### Point defects in crystals that contain germanium: maximum shift of a host atom and outward shift of the neighbours

We report the maximum shift of a host atom and outward shift of the neighbours of 16 point defects in crystals that contain germanium. The values were obtained from PET-OMat-S calculations in UPET 0.3.1.

| crystal | crystal structure | defect | max. shift of a host atom (Å) | mean outward shift of neighbours (Å) |
|---|---|---|---|---|
| W3MoSi7Ge | Pmm2 | Ge-on-Si antisite (site 1 of 5), cell of 24 atoms | 0.028 | 0.02 |
| Si4Ge5Sn | Cm | Si-on-Ge antisite (site 3 of 5), cell of 30 atoms | 0.046 | -0.04 |
| Si4GeC5 | I-4m2 | Si-on-Ge antisite, cell of 50 atoms | 0.074 | -0.07 |
| Mn3Ge | P6_3/mmc | Mn vacancy, cell of 23 atoms | 0.078 | -0.02 |
| CeMn2Ge2 | I4/mmm | Ge vacancy, cell of 24 atoms | 0.105 | -0.10 |
| SiGe5N8 | Pm | N vacancy (site 3 of 8), cell of 27 atoms | 0.122 | -0.09 |
| Si2Ge3SnN8 | Pm | N vacancy (site 3 of 8), cell of 41 atoms | 0.189 | 0.02 |
| PdPt3Si3Ge | Pm | Pt vacancy (next to 1 Ge, 2 Pd, 2 Pt and 5 Si), cell of 31 atoms | 0.225 | -0.09 |
| Si3Ge2C | P3m1 | C-on-Si antisite (next to 1 C), cell of 24 atoms | 0.330 | -0.33 |
| Si11Ge | Cm | Si vacancy (site 11 of 11), cell of 35 atoms | 0.374 | -0.23 |
| Si5GeN8 | Pm | Si-on-N antisite (site 8 of 8), cell of 28 atoms | 0.391 | 0.23 |
| SiGe11 | Cm | Ge vacancy (site 2 of 11), cell of 23 atoms | 0.416 | -0.17 |
| Si4Ge | R3m | Si vacancy (site 1 of 8), cell of 39 atoms | 0.493 | -0.15 |
| Si13Ge | R3m | Si vacancy (site 10 of 13), cell of 41 atoms | 0.601 | -0.28 |
| Si5Ge4Sn3 | P3m1 | Si vacancy (site 2 of 5), cell of 35 atoms | 2.095 | -0.48 |
| Ge3Sn | R3m | Ge vacancy (next to 3 Ge and 1 Sn), cell of 27 atoms | 2.121 | -0.51 |

There is a tendency for the maximum shift of a host atom to be smaller where the outward shift of the neighbours is larger. A departure from this pattern appears for the Si-on-N antisite in Si5GeN8 and the Ge vacancy in CeMn2Ge2. The outward shift of the neighbours is larger for the Si-on-N antisite in Si5GeN8 (0.23 Å) than for the Ge vacancy in CeMn2Ge2 (-0.10 Å), yet the maximum shift of a host atom is larger for the Si-on-N antisite in Si5GeN8 (0.391 Å) than for the Ge vacancy in CeMn2Ge2 (0.105 Å).

The Si vacancy in Si4Ge and the C-on-Si antisite in Si3Ge2C likewise run against the tendency. With -0.15 Å, the Si vacancy in Si4Ge has a larger outward shift of the neighbours than the C-on-Si antisite in Si3Ge2C, which has -0.33 Å. Nevertheless, the maximum shift of a host atom of the Si vacancy in Si4Ge is larger: 0.493 Å versus 0.330 Å. The Ge vacancy in Ge3Sn shows the largest maximum shift of a host atom, 2.121 Å. At the other end, the Ge-on-Si antisite in W3MoSi7Ge has the smallest maximum shift of a host atom, 0.028 Å.